## Crystals of space group I-42m and their calculated volume per atom, band gap and maximum zone-centre phonon frequency without LO shift

The entries in the table are the volume per atom, band gap and maximum zone-centre phonon frequency without LO shift of 13 crystals of space group I-42m, computed with LDA in CP2K 2026.2. No calculation enters the mean atomic mass. It follows from the formula of each crystal.

| crystal | volume per atom (Å³) | band gap (eV) | max. phonon at Γ, no LO shift (cm⁻¹) | mean atomic mass (u) |
|---|---|---|---|---|
| Rb2GaInSe4 | 27.36 | 1.859 | 254 | 83.9 |
| K2GaInSe4 | 25.39 | 1.827 | 257 | 72.3 |
| Cs2GaInSe4 | 30.09 | 1.770 | 250 | 95.8 |
| Si7Sn | 20.94 | 0.444 | 509 | 39.4 |
| Si7Ge | 19.81 | 0.438 | 511 | 33.7 |
| Si7C | 16.64 | 0.335 | 707 | 26.1 |
| In4AsP3 | 25.55 | 0.272 | 336 | 78.4 |
| GaInTl2Se4 | 25.49 | 0.164 | 254 | 113.6 |
| ZnCu2GeTe4 | 26.28 | 0.000 | 224 | 96.9 |
| TiCu2HgTe4 | 27.67 | 0.000 | 292 | 110.7 |
| GaIn3S4 | 22.49 | 0.000 | 360 | 67.8 |
| Cu2ZnSnSe4 | 22.15 | 0.000 | 231 | 78.4 |
| Cu2HgGeTe4 | 27.65 | 0.000 | 222 | 113.8 |

Of the crystals listed, Si7C has the highest maximum zone-centre phonon frequency without LO shift, 707 cm⁻¹, and Cu2HgGeTe4 the lowest, 222 cm⁻¹. There is a general tendency in the table for the maximum zone-centre phonon frequency without LO shift to be lower when the mean atomic mass is higher. An exception is found in TiCu2HgTe4 and Cu2ZnSnSe4, where the crystal with the higher mean atomic mass, TiCu2HgTe4 (110.7 u against 78.4 u), has the higher maximum zone-centre phonon frequency without LO shift, 292 cm⁻¹ against 231 cm⁻¹. The series K2GaInSe4 257 cm⁻¹, Rb2GaInSe4 254 cm⁻¹, Cs2GaInSe4 250 cm⁻¹ replaces a single element by the next one down its group, and each step lowers the maximum zone-centre phonon frequency without LO shift.